The table holds 7 crystals of space group I4mm with their elastic constant C44 and density, all calculated with SevenNet-l3i5 using SevenNet.

| crystal | C44 (GPa) | density (g/cm³) |
|---|---|---|
| SnPbTeO2 | 9.5 | 8.1 |
| Sr3FeWO7 | 49.6 | 6.0 |
| CoNiRuSi6 | 58.5 | 5.2 |
| TaNb3Ge4Sn2Sb2 | 66.3 | 8.9 |
| TiWGe | 81.3 | 10.8 |
| ZrHfTiN3 | 99.7 | 8.8 |
| WSiGe | 108.8 | 10.9 |

The density of WSiGe, 10.9 g/cm³, is the highest density here, while that of CoNiRuSi6, 5.2 g/cm³, is the lowest density. As a rough rule, a higher density comes with a higher elastic constant C44 in these crystals. SnPbTeO2 and CoNiRuSi6 do not fit the trend: density 8.1 g/cm³ against 5.2 g/cm³, yet elastic constant C44 9.5 GPa against 58.5 GPa, so the elastic constant C44 of SnPbTeO2 is lower.